**Formation energy and elastic constant C33 for crystals of space group R-3m**

For this exercise, 13 crystals of space group R-3m were calculated with PET-OMat-S+D3(BJ) in UPET, and the table gives their formation energy and elastic constant C33. The mean atomic mass is not a result of the calculations. It follows directly from the chemical formula.

\begin{tabular}{lrrr}
\hline
crystal & formation energy (eV/atom) & C33 (GPa) & mean atomic mass (u) \\
\hline
MgCl2 & -2.1545 & 33.9 & 31.74 \\
Bi2Se3 & -0.3943 & 48.5 & 130.97 \\
PbBi6Se10 & -0.4153 & 49.5 & 132.40 \\
Al3Ga4InN8 & -0.5233 & 488.9 & 36.67 \\
As2Te2S & -0.0884 & 61.7 & 87.42 \\
Sc4C3 & -0.3772 & 179.3 & 30.84 \\
MnBi2Te2Se2 & -0.2731 & 44.7 & 126.58 \\
BP & -0.3718 & 400.7 & 20.89 \\
Cs4ZrHfBr12 & -1.9753 & 24.1 & 97.79 \\
Ba2PI & -1.5691 & 37.6 & 108.13 \\
MgSc2Se4 & -1.3298 & 41.8 & 61.44 \\
Li2HCl & -1.1954 & 69.0 & 12.58 \\
Zn3CdCl8 & -1.3310 & 24.8 & 49.35 \\
\hline
\end{tabular}

If we order the crystals by elastic constant C33, the formation energy mostly increases along the list as well. Check Al3Ga4InN8 and MnBi2Te2Se2 for yourself. Al3Ga4InN8 has the higher elastic constant C33 (488.9 GPa, against 44.7 GPa for MnBi2Te2Se2), yet its formation energy (−0.5233 eV/atom) is lower than that of MnBi2Te2Se2 (−0.2731 eV/atom).

Keep in mind that these calculations cannot show whether every crystal listed can actually be made, and some are known only on paper.